Elastic constant C13, elastic constant C11, elastic constant C12 and formation energy of crystals of space group P6/mmm

For 12 crystals of space group P6/mmm the table gives elastic constant C13, elastic constant C11, elastic constant C12 and formation energy, each value calculated at the PET-OMat-S level with UPET.

| crystal | C13 (GPa) | C11 (GPa) | C12 (GPa) | formation energy (eV/atom) |
|---|---|---|---|---|
| Cd2Bi | 15 | 79 | 71 | 0.1133 |
| BaTiGa4 | 43 | 82 | 35 | -0.2884 |
| CaTiGa4 | 36 | 104 | 64 | -0.3119 |
| LiAu2 | 28 | 107 | 113 | -0.3486 |
| SrTiGa4 | 41 | 112 | 41 | -0.2947 |
| ThNi2 | 84 | 123 | 141 | -0.4305 |
| LiCu2 | 26 | 142 | 83 | 0.0083 |
| La2Zn3Ni4Ge3 | 72 | 146 | 60 | -0.4324 |
| LaOs3Pb2 | 120 | 177 | 103 | 0.5955 |
| LaPd3Pt2 | 97 | 188 | 117 | -0.6380 |
| Al2Mo | 44 | 256 | 134 | -0.1464 |
| La2Pt3Ru3B4 | 153 | 307 | 137 | -0.5072 |

If you run down the column, La2Pt3Ru3B4 has the highest elastic constant C13 at 153 GPa, and Cd2Bi has the lowest at 15 GPa. There is a tendency here: where the elastic constant C13 is higher, the elastic constant C11 is usually higher too. Compare BaTiGa4 with LiCu2. The elastic constant C13 is higher for BaTiGa4 (43 GPa against 26 GPa), but the elastic constant C11 of BaTiGa4 is lower (82 GPa against 142 GPa). Likewise, if you compare ThNi2 with Al2Mo, you find that the elastic constant C13 of ThNi2 is higher, at 84 GPa versus 44 GPa, but the elastic constant C11 of ThNi2 (123 GPa) is lower than that of Al2Mo (256 GPa). In CaTiGa4 36 GPa, SrTiGa4 41 GPa, BaTiGa4 43 GPa, one element steps down its group while the rest stay put, and each step raises the elastic constant C13. If you split the table, the 4 crystals that contain lanthanum come to a mean elastic constant C13 of 110 GPa, and the rest to 40 GPa.